Calculations with LDA in VASP 6.6.1 gave the longitudinal speed of sound and formation energy shown below for 16 crystals of space group P4/mmm. The mean atomic mass is not a calculated result. It follows from the chemical formula.

```
crystal    mean atomic mass (u)  longitudinal speed of sound (km/s)  formation energy (eV/atom)
CsPbBr2Cl                 107.1                               2.882                     -1.5480
HfTi2Fe                    82.5                               5.007                     -0.2205
BaHf2PbO6                  79.8                               5.843                     -3.3441
Ba2HfPbO6                  75.6                               5.708                     -2.9284
HfNbN2                     74.9                               6.865                     -1.8215
AlCuRh2                    74.1                               6.036                     -0.5189
Ba2ZrPbO6                  66.9                               5.998                     -2.8852
Al5AgWMo                   65.3                               6.308                     -0.0985
Mg3ZnSe4                   56.8                               5.274                     -1.0608
NaTaSO2                    53.6                               6.876                     -2.3041
Al2CoRu                    53.5                               7.145                     -0.6577
SrNbSO2                    48.9                               6.770                     -2.6022
TiInN2                     47.7                               7.248                     -0.7718
Ca2ZrPbO6                  47.5                               6.703                     -2.6692
K2TaNbO6                   44.8                               8.006                     -3.0052
YSc2GaN4                   38.1                               8.315                     -1.6692
```

The extremes of longitudinal speed of sound are 8.315 km/s for YSc2GaN4 and 2.882 km/s for CsPbBr2Cl. As a rule, the mean atomic mass is lower for the crystals whose longitudinal speed of sound is higher. The tendency does not hold for HfNbN2 and Mg3ZnSe4. Although HfNbN2 has the higher longitudinal speed of sound, 6.865 km/s against 5.274 km/s, its mean atomic mass of 74.9 u is higher than the 56.8 u of Mg3ZnSe4.